Table of density and mean nearest-neighbour distance for crystals of three elements

For 11 crystals of three elements, the density and mean nearest-neighbour distance were calculated with PBEsol using VASP. The values are given below. No calculation is needed for the mean atomic mass, which is fixed by the formula of each crystal.

```
crystal   structure  density (g/cm³)  mean nearest-neighbour distance (Å)  mean atomic mass (u)
Pt6Si2Ge       Cmcm             15.3                                2.465                144.36
Ir8Si7Ge         R3             14.0                                2.469                112.94
Hf3Ta3C4       P3m1             13.4                                2.189                112.64
Pd4SiGe      Pmn2_1             10.1                                2.419                 87.73
Ge7TeSe6       C2/m              6.0                                2.779                 79.27
Mn2TeSe        P3m1              4.8                                2.583                 79.11
La2PtSi6       Amm2              5.9                                2.530                 71.27
GaFeCo2     Heusler              9.0                                2.440                 60.86
Na3ICl2        C2/c              2.9                                2.823                 44.46
ZrVSi4         P2/c              4.9                                2.508                 42.42
K7NaO4        P-43m              2.4                                2.692                 30.06
```

The smallest mean nearest-neighbour distance is obtained for Hf3Ta3C4 (2.189 Å) and the largest mean nearest-neighbour distance for Na3ICl2 (2.823 Å). A higher density mostly goes together with a smaller mean nearest-neighbour distance in this table. An exception is found for Pt6Si2Ge and Hf3Ta3C4: Pt6Si2Ge has the higher density of the two (15.3 g/cm³ against 13.4 g/cm³), yet its mean nearest-neighbour distance is larger (2.465 Å against 2.189 Å).